**A data brief on crystals of four elements: volume per atom and density**

The volume per atom and density shown for the following 14 crystals of four elements were obtained by calculation, with LDA as the method and CP2K 2026.2 as the code. The column for mean atomic mass needs no calculation, since the formula determines it.

```
crystal,mean atomic mass (u),volume per atom (Å³),density (g/cm³)
AlTlPN (R3m),69.1,16.774,6.84
Al2GaSb2P (I-4m2),66.4,25.134,4.38
AlBAsN (R3m),31.7,12.042,4.37
ZnCu2GeSe4 (I-42m),72.6,20.945,5.76
Al3BAs2P2 (Pmm2),37.9,18.750,3.36
GaSbTe2S (R3m),95.7,25.821,6.16
GeSnTeSe (P4mm),99.5,26.481,6.24
Na2TiMoO6 (R3),28.6,10.850,4.37
Al3B3SbN5 (Amm2),25.4,12.124,3.48
Sn2BrNF4 (Pmmm),50.9,20.568,4.11
AlGa4InSb6 (P3m1),95.9,28.900,5.51
MgCd2HgO4 (R3m),64.2,15.020,7.10
CaGeH2O4 (I-42d),22.3,9.784,3.79
ZrCdCu2Te4 (Aem2),105.1,28.890,6.04
```

In most cases, a crystal whose mean atomic mass is higher also has a higher density. Compare AlGa4InSb6 with MgCd2HgO4: the mean atomic mass is 95.9 u for AlGa4InSb6 and 64.2 u for MgCd2HgO4, so AlGa4InSb6 has the higher mean atomic mass. Its density, however, is lower, 5.51 g/cm³ against 7.10 g/cm³. Even with heavier atoms, AlGa4InSb6 ends up less dense than MgCd2HgO4. Each atom of AlGa4InSb6 occupies 28.900 Å³, while each atom of MgCd2HgO4 occupies 15.020 Å³, and density is mean atomic mass over volume per atom. The density is highest for MgCd2HgO4 and lowest for Al3BAs2P2, with values of 7.10 g/cm³ and 3.36 g/cm³. Taking only the 3 crystals that contain boron, the density averages 3.74 g/cm³. The remaining crystals average 5.48 g/cm³.